**Crystals that contain zirconium, effective hole mass and band gap**

Here are effective hole mass and band gap for 6 crystals that contain zirconium. All values come from rSCAN calculations run in Quantum ESPRESSO. The crystal structures were relaxed beforehand with r2SCAN.

```json
[
  {"crystal": "CaZrAl2O6", "structure": "R32", "hole mass (mₑ)": 1.002, "band gap (eV)": 4.2},
  {"crystal": "Zr2HfSiO8", "structure": "Pm", "hole mass (mₑ)": 2.139, "band gap (eV)": 3.3},
  {"crystal": "BaSrZrTiO6", "structure": "F-43m", "hole mass (mₑ)": 1.234, "band gap (eV)": 3.0},
  {"crystal": "MgZrN2", "structure": "P3m1", "hole mass (mₑ)": 0.567, "band gap (eV)": 2.6},
  {"crystal": "ZrCdN2", "structure": "P3m1", "hole mass (mₑ)": 0.435, "band gap (eV)": 1.5},
  {"crystal": "Zr3HfS8", "structure": "Amm2", "hole mass (mₑ)": 0.424, "band gap (eV)": 1.1}
]
```

Of all crystals in the table, CaZrAl2O6 has the largest band gap (4.2 eV) and Zr3HfS8 the smallest band gap (1.1 eV). Roughly speaking, effective hole mass follows band gap: a larger band gap mostly goes with a larger effective hole mass. Not every pair follows it. For CaZrAl2O6 the band gap is 4.2 eV and for Zr2HfSiO8 it is 3.3 eV, but the effective hole mass of CaZrAl2O6 (1.002 mₑ) is smaller than that of Zr2HfSiO8 (2.139 mₑ). Splitting the table: the 3 crystals that contain oxygen average 3.5 eV in band gap, the rest 1.7 eV.